All the values in the table below come from calculations, not measurements: PBEsol in the unnamed code was used to work out the density and longitudinal speed of sound of 9 crystals of space group C2/m that contain tin.

| crystal | density (g/cm³) | longitudinal speed of sound (km/s) |
|---|---|---|
| Al4SnO8 | 4.26 | 8.162 |
| Sr4TiSnO8 | 5.45 | 6.301 |
| Si3Sn | 3.65 | 6.189 |
| Ce3SnO8 | 7.29 | 6.091 |
| Ba2Sn3O8 | 6.03 | 4.999 |
| NiCuPd2Sn4 | 9.04 | 4.276 |
| Sn5PbS6 | 5.73 | 4.235 |
| NiCuAg2Sn4 | 8.52 | 3.984 |
| Sn6Te5Se | 6.53 | 3.652 |

The highest density in this table is that of NiCuPd2Sn4, 9.04 g/cm³, while the lowest is that of Si3Sn, 3.65 g/cm³. As a rule, crystals with a higher density have a lower longitudinal speed of sound, though there are exceptions. Not every pair follows this. The longitudinal speed of sound of Ce3SnO8 (6.091 km/s) is higher than that of Sn5PbS6 (4.235 km/s), even though Ce3SnO8 has a higher density, 7.29 g/cm³ against 5.73 g/cm³. We see this again for NiCuPd2Sn4 and Sn6Te5Se. Here NiCuPd2Sn4 has the higher density, 9.04 g/cm³ compared with 6.53 g/cm³ for Sn6Te5Se. Even so, its longitudinal speed of sound is higher, at 4.276 km/s as opposed to 3.652 km/s.